## Net spin moment per atom, degree of spin polarisation near the Fermi level and density of states near the Fermi level of crystals of two elements

Here we collect 12 crystals of two elements. For each, the net spin moment per atom, degree of spin polarisation near the Fermi level and density of states near the Fermi level were calculated with PBE, using SIESTA. Before these calculations, the structures were relaxed with a different method, PBEsol.

| crystal | structure | net moment per atom (μB) | degree of spin polarisation (%) | DOS within 0.2 eV of the Fermi level (states/eV per atom) |
|---|---|---|---|---|
| LaCo5 | P6/mmm | 1.1 | 80.11 | 1.52 |
| FeNi3 | P2/m | 1.1 | 70.53 | 1.06 |
| Fe4P | Pm-3m | 1.9 | 67.62 | 0.97 |
| CoPt | WC type | 1.1 | 64.10 | 0.96 |
| Fe2Ni3 | R-3m | 1.4 | 63.14 | 1.10 |
| CoCu | P2/m | 0.8 | 60.51 | 0.83 |
| CoCu3 | C2/c | 0.4 | 54.03 | 0.73 |
| Co4Ir | I4/mmm | 1.3 | 31.88 | 1.32 |
| Fe7Ni | Cmmm | 2.2 | 22.67 | 0.89 |
| MnGe | P2_13 | 1.0 | 17.45 | 0.46 |
| YFe5 | P6/mmm | 1.6 | 13.58 | 0.84 |
| Fe3Sn | P6_3/mmc | 1.7 | 4.46 | 0.60 |

In this table, the degree of spin polarisation near the Fermi level and the net spin moment per atom show no clear relation to each other.